### Computed net spin moment per atom, lattice parameter a and formation energy across crystals of space group Im-3

The table below lists the net spin moment per atom, lattice parameter a and formation energy of 11 crystals of space group Im-3, calculated with PBE+U in VASP.

| crystal | net moment per atom (μB) | a (Å) | formation energy (eV/atom) |
|---|---|---|---|
| CaNi3Sn4O12 | 0.3 | 7.791 | -1.902 |
| CaCr4Cu3O12 | 0.2 | 7.379 | -1.889 |
| MgCo3Sn4O12 | 0.1 | 7.782 | -1.804 |
| YFe3Ni4O12 | 0.2 | 7.403 | -1.512 |
| LiCo3Ru4O12 | 0.0 | 7.463 | -1.424 |
| CaCo3Ir4O12 | 0.3 | 7.577 | -1.378 |
| InCo7O12 | 0.1 | 7.154 | -1.261 |
| EuRu4Sb12 | 0.4 | 9.401 | -0.302 |
| Gd12Co6Sn | 4.5 | 9.831 | -0.218 |
| GdIr4Ge12 | 0.4 | 8.687 | -0.204 |
| Eu12Zn6Ge | 4.8 | 10.824 | -0.187 |

By and large, net spin moment per atom increases along with lattice parameter a across these crystals. Against the tendency, MgCo3Sn4O12 shows a larger lattice parameter a than CaCr4Cu3O12 (7.782 Å vs. 7.379 Å), while its net spin moment per atom is smaller (0.1 μB vs. 0.2 μB). At the top of the lattice parameter a range sits Eu12Zn6Ge with 10.824 Å. At the bottom is InCo7O12 with 7.154 Å.